Films with (001) faces that contain hydrogen: band gap, electron affinity and ionisation energy

We ran r2SCAN calculations in VASP for 7 films with (001) faces that contain hydrogen. The table shows the resulting band gap, electron affinity and ionisation energy. We did not relax the structures again here. They had already been relaxed with PBEsol.

\begin{tabular}{lrrrrr}
\hline
crystal & crystal structure & film & band gap (eV) & electron affinity (eV) & ionisation energy (eV) \\
\hline
AlHO2(001) & Pa-3 & 11.9 Å & 5.01 & 2.291 & 7.305 \\
Rb2CaH3Br(001) & – & 15 Å, Br at the surface & 4.09 & 2.052 & 6.145 \\
Li3AgHN(001) & – & 10 Å, Ag at the surface & 1.42 & 3.351 & 4.774 \\
SiGe2H(001) & – & 10 Å, H-capped, H at the surface & 1.23 & 3.500 & 4.731 \\
Rb2CaH4(001) & – & 15 Å, H at the surface & 3.69 & 0.538 & 4.229 \\
BaH2(001) & Pnma & 7.8 Å & 3.10 & 0.767 & 3.864 \\
Li4HN(001) & – & 10 Å, Li at the surface & 1.20 & 1.218 & 2.422 \\
\hline
\end{tabular}

Crystals with a higher ionisation energy mostly have a larger band gap as well. Li3AgHN(001) breaks the pattern when set beside Rb2CaH4(001). Its ionisation energy is higher (4.774 eV against 4.229 eV). Its band gap, however, is smaller (1.42 eV against 3.69 eV).